### Crystals that contain carbon, calculated transverse speed of sound, Young's modulus and bulk modulus

This page collects calculated transverse speed of sound, Young's modulus and bulk modulus for 20 crystals that contain carbon. The calculations were carried out in MACE at the MACE-MPA-0 level.

```
crystal       structure  transverse speed of sound (km/s)  Young's modulus (GPa)  bulk modulus (GPa)
AuPd5C2              C2                              1.61                  81.94               127.7
GePb6C5            P31m                              1.90                  85.63                69.2
NaLi2C3N3O3          Cm                              1.97                  18.32                26.1
SiGeSnPb2C3        Pmm2                              2.14                  90.52                87.0
Si3Ge2Sn3C4          Cm                              2.53                  90.30                98.9
Ta3Nb3C4N2           Pm                              2.73                 210.55               268.1
Ca2CdC3N6          C2/m                              2.80                  63.40                75.4
Hf5P4C             R-3m                              2.82                 205.83               139.6
Mg2Co3Cu3C2       P-4m2                              3.03                 159.70               160.5
NbWC             P4/nmm                              3.31                 344.76               303.5
Zr3HfSi2C2           Pm                              3.32                 212.05               152.5
Ti2Mo2CN          I-4m2                              3.56                 215.77               162.2
Ti2Nb2CN             Pm                              3.74                 236.84               216.1
ZrCrCN               Cm                              3.92                 268.28               206.3
Al5Ga3C2O8           P1                              3.94                 139.29               107.6
HfTa2C3          I4/mmm                              4.09                 566.05               343.3
TiNb2CN2          P-3m1                              4.37                 354.71               296.6
Si3Ge5Sn2C10         C2                              4.37                 256.54               174.8
ZrVCN            P4/mmm                              4.78                 372.94               266.1
Si7GeC8             R3m                              6.58                 368.24               209.6
```

Crystals with a higher Young's modulus tend to have a higher bulk modulus as well. This does not hold for every pair. ZrCrCN has a higher Young's modulus than Ta3Nb3C4N2 (268.28 GPa against 210.55 GPa), but a lower bulk modulus (206.3 GPa against 268.1 GPa). The tendency is also broken by SiGeSnPb2C3 and AuPd5C2. With 90.52 GPa, the Young's modulus of SiGeSnPb2C3 is higher than the 81.94 GPa of AuPd5C2, whereas its bulk modulus of 87.0 GPa is lower than the 127.7 GPa of AuPd5C2. A mean Young's modulus of 327.98 GPa is found for the 3 crystals that contain hafnium, compared with 197.51 GPa for the rest.

Whether every one of these crystals can actually be made is not shown by such calculations, and some are known only on paper.